## Crystals of space group P2_13: calculated mean nearest-neighbour distance and elastic constant C12

Using UPET, we computed the mean nearest-neighbour distance and elastic constant C12 of 11 crystals of space group P2_13 at the PET-MAD-S 1.6 level. The results are listed in the table. The column for the mean atomic mass contains values derived from the chemical formulae, not from the calculations.

```
crystal,mean atomic mass (u),mean nearest-neighbour distance (Å),C12 (GPa)
FeSi,42.0,2.2544,136.4
PdSi,67.3,2.5381,136.1
BaPtSn,150.4,2.8216,48.7
OsPb,198.7,2.7622,94.8
RuSi,64.6,2.3773,133.5
AlRu,64.0,2.4707,130.2
CoSi,43.5,2.2788,134.5
BaPtPb,179.9,2.9016,37.4
IrSi,110.2,2.4357,170.6
NiSi,43.4,2.3170,157.2
BeAu,103.0,2.5131,115.2
```

Of all entries, the elastic constant C12 is highest for IrSi, at 170.6 GPa, and lowest for BaPtPb, at 37.4 GPa. The mean nearest-neighbour distance and the elastic constant C12 are inversely correlated: where the mean nearest-neighbour distance is larger, the elastic constant C12 is usually lower. For IrSi and CoSi the trend is reversed: IrSi has the larger mean nearest-neighbour distance of the two (2.4357 Å against 2.2788 Å), while its elastic constant C12 is higher (170.6 GPa against 134.5 GPa).